# Table of density of states near the Fermi level and work function for films that contain tungsten

Density of states near the Fermi level and work function of 8 films that contain tungsten, from r2SCAN calculations in GPAW. The structures used had been relaxed with PBEsol.

```
crystal	crystal structure	film	DOS within 0.2 eV of the Fermi level (states/eV per atom)	work function (eV)
TaWSi2Ge2(010)	Amm2	9.3 Å	0.501	4.26
WC(001)	Cmcm	8.9 Å	0.527	4.61
Ta3W2N5(10-10)	–	8 Å, W at the surface	0.707	4.55
WSiGe(100)	C2/m	8.0 Å	0.534	4.60
NbWSi2Ge2(100)	–	12 Å, Ge at the surface	0.498	4.32
HfW(110)	CsCl type	7.0 Å	1.289	4.68
Ti2WSi6(100)	–	8 Å, Si at the surface	0.443	4.23
W2Mo3Si10(100)	–	8 Å, W at the surface	0.539	5.03
```

HfW(110) has the highest density of states near the Fermi level (1.289 states/eV per atom), and Ti2WSi6(100) has the lowest density of states near the Fermi level (0.443 states/eV per atom). Where work function is larger, density of states near the Fermi level is mostly higher as well. Against the trend, WC(001) has a larger work function than Ta3W2N5(10-10), 4.61 eV against 4.55 eV, while its density of states near the Fermi level of 0.527 states/eV per atom is lower than the 0.707 states/eV per atom of Ta3W2N5(10-10). Crystals that contain silicon (5 of them) average 0.503 states/eV per atom in density of states near the Fermi level, against 0.841 states/eV per atom for the others.